Below are the band gaps of 18 crystals that contain oxygen. These were computed, not measured. We used AM05 as run in Quantum ESPRESSO. Before these calculations, the structures were relaxed with PBE. We did not calculate the mean atomic mass. We read it off the chemical formula.

```
crystal              band gap (eV)  mean atomic mass (u)
VAlO4 (P6_3mc)                3.32                 23.65
Sr6SiGeO2 (Pmma)              0.18                 65.84
NbGeO3 (Amm2)                 0.00                 42.71
ScNbO4 (P-4m2)                1.85                 33.64
HfGeO4 (P-4m2)                0.93                 52.52
LuTaO4 (P-4m2)                2.44                 69.99
InAg7O4 (C2/m)                0.00                 77.83
HfTi2VO8 (P2)                 0.00                 37.76
PbZrO3 (P4mm)                 2.19                 69.28
HfSnO4 (P-4m2)                1.69                 60.20
LiScCu2O4 (P4/mmm)            0.00                 30.37
CaZnCd2O4 (Pm)                0.67                 49.28
PbSO4 (Pmn2_1)                4.03                 50.54
Ca3TaBiO7 (I4mm)              0.00                 51.85
KAgO (half-Heusler)           0.00                 54.32
Ca2ZrHfO6 (P4/mmm)            3.43                 44.59
La2YAl3O9 (P-3m1)             3.14                 39.44
Sc2TiBiO6 (R32)               0.00                 44.28
```

We looked for a link between band gap and mean atomic mass. The table showed none that was clear.

The band gaps here came from AM05. Such gaps are usually smaller than measured ones. These calculations did not show whether every crystal here can be made. Some exist only on paper.